Listed below are 10 films with (010) faces with their ionisation energy, band gap and electron affinity. All values were calculated with LDA, using SIESTA. Geometries come from an earlier relaxation with PBE.

| crystal | crystal structure | film | ionisation energy (eV) | band gap (eV) | electron affinity (eV) |
|---|---|---|---|---|---|
| GaIn5As6(010) | Cm | 19.5 Å | 4.94 | 0.21 | 4.734 |
| Ga2Se3(010) | Cc | 18.0 Å | 5.56 | 1.05 | 4.510 |
| TaNbO5(010) | P2_1/m | 3.9 Å | 6.86 | 2.57 | 4.284 |
| ZrO2(010) | Pca2_1 | 15.3 Å | 7.13 | 3.16 | 3.968 |
| ZrTiPb2O6(010) | Amm2 | 4.0 Å | 5.03 | 1.44 | 3.587 |
| K2TaAgS4(010) | Fddd | 10.1 Å | 5.15 | 1.62 | 3.521 |
| K2Au2GeSe4(010) | Fddd | 7.0 Å | 5.31 | 1.86 | 3.447 |
| Mg4Te3Se(010) | Cm | 6.8 Å | 5.92 | 2.56 | 3.364 |
| Zn4SeS3(010) | Cm | 3.9 Å | 6.38 | 3.05 | 3.330 |
| Ca4AsPI2(010) | C2/m | 4.4 Å | 3.89 | 1.80 | 2.089 |

Crystals with a higher ionisation energy mostly have a larger band gap as well. One exception: Ga2Se3(010) has a higher ionisation energy than Ca4AsPI2(010), 5.56 eV against 3.89 eV, but a smaller band gap, 1.05 eV against 1.80 eV. ZrO2(010) has the largest band gap in the table, at 3.16 eV, and GaIn5As6(010) the smallest, at 0.21 eV.